## Band gap, ionisation energy, maximum atomic spin moment and electron affinity for single layers

For 10 single layers, VASP 6.6.1 calculations at the SCAN level give the band gap, ionisation energy, maximum atomic spin moment and electron affinity shown below. Structures were relaxed beforehand with PBEsol.

| crystal | band gap (eV) | ionisation energy (eV) | max. spin moment of an atom (μB) | electron affinity (eV) |
|---|---|---|---|---|
| CrCl3 | 3.032 | 7.5 | 2.89 | 4.492 |
| CdNi2Cl6 | 2.693 | 7.4 | 1.59 | 4.713 |
| NiCl2 | 2.495 | 7.2 | 1.57 | 4.667 |
| CrBr3 | 2.624 | 7.0 | 2.95 | 4.404 |
| MnNi2Cl6 | 1.944 | 6.7 | 4.51 | 4.739 |
| NiBr2 | 1.973 | 6.5 | 1.52 | 4.557 |
| CrI3 | 1.751 | 6.0 | 3.08 | 4.226 |
| NiI2 | 1.297 | 5.7 | 1.39 | 4.379 |
| MnBi2Se4 | 0.924 | 5.4 | 4.39 | 4.470 |
| MnBi2Te4 | 0.774 | 4.8 | 4.33 | 4.059 |

The band gap is mostly larger where the ionisation energy is higher. Compare NiCl2 with CrBr3. With 7.2 eV, NiCl2 has the higher ionisation energy (against 7.0 eV), yet its band gap of 2.495 eV is smaller than the 2.624 eV of CrBr3. The 4 entries that contain chlorine average 7.2 eV in ionisation energy, against 5.9 eV for all other entries.